How crystals that contain oxygen compare in mean nearest-neighbour distance and density

For 11 crystals that contain oxygen, we calculate the mean nearest-neighbour distance and density with PET-MAD-S 1.6, running the calculations in UPET, and collect the results in the table below. We take the mean atomic mass straight from each formula rather than from the calculations.

| crystal | mean nearest-neighbour distance (Å) | mean atomic mass (u) | density (g/cm³) |
|---|---|---|---|
| CaLi4B2O6 (Pnnm) | 1.6262 | 14.3 | 2.40 |
| AlHO2 (Pnnm) | 1.3823 | 15.0 | 3.61 |
| Si3SnO8 (Pmm2) | 1.7954 | 27.6 | 5.16 |
| AlGa2InO6 (P-3m1) | 1.9575 | 37.7 | 5.89 |
| Nb2O5 (Cmmm) | 1.9325 | 38.0 | 4.57 |
| SrZrCo2O6 (P4/mmm) | 1.9858 | 39.3 | 6.46 |
| CrWO6 (P4cc) | 1.7163 | 41.5 | 5.40 |
| Lu2YSc3O9 (P3m1) | 2.1677 | 47.8 | 6.63 |
| TaNbO5 (Pm) | 1.9169 | 50.6 | 6.08 |
| In2O3 (Pbca) | 2.1265 | 55.5 | 7.37 |
| K3AuO (Pm-3m) | 2.8269 | 66.1 | 3.85 |

Where the mean atomic mass is higher, the mean nearest-neighbour distance tends to be larger too. With a mean atomic mass of 41.5 u, CrWO6 outranks AlGa2InO6 at 37.7 u. Its mean nearest-neighbour distance, however, comes out smaller: 1.7163 Å for CrWO6 against 1.9575 Å for AlGa2InO6. TaNbO5 and SrZrCo2O6 break the pattern too. TaNbO5 has the higher mean atomic mass, 50.6 u against 39.3 u, yet its mean nearest-neighbour distance of 1.9169 Å is smaller than the 1.9858 Å of SrZrCo2O6.